**Calculated density, lattice parameter c, density of states near the Fermi level and formation energy of crystals of space group P-62m that contain platinum**

The table below lists the calculated density, lattice parameter c, density of states near the Fermi level and formation energy of 7 crystals of space group P-62m that contain platinum, obtained with LDA in VASP.

| crystal | density (g/cm³) | c (Å) | DOS within 0.2 eV of the Fermi level (states/eV per atom) | formation energy (eV/atom) |
|---|---|---|---|---|
| Pt5Mo | 19.995 | 4.525 | 1.2 | -0.19 |
| YMgPt | 8.458 | 4.016 | 0.8 | -0.96 |
| YInPt | 10.719 | 3.773 | 0.7 | -1.06 |
| YGaPt | 10.521 | 3.696 | 0.7 | -1.13 |
| GaPt2 | 17.614 | 2.830 | 0.5 | -0.48 |
| Pt6SiGe2 | 16.859 | 3.523 | 0.2 | -0.48 |
| PdPtSi | 13.034 | 3.556 | 0.2 | -0.76 |

The lattice parameter c and the density of states near the Fermi level tend to rise together, with a larger lattice parameter c generally accompanied by a higher density of states near the Fermi level. Still, there are departures from the trend, such as PdPtSi and GaPt2. Here PdPtSi has the larger lattice parameter c, at 3.556 Å against 2.830 Å, while its density of states near the Fermi level is lower, at 0.2 states/eV per atom against 0.5 states/eV per atom. The lattice parameter c spans from 2.830 Å for GaPt2 up to 4.525 Å for Pt5Mo.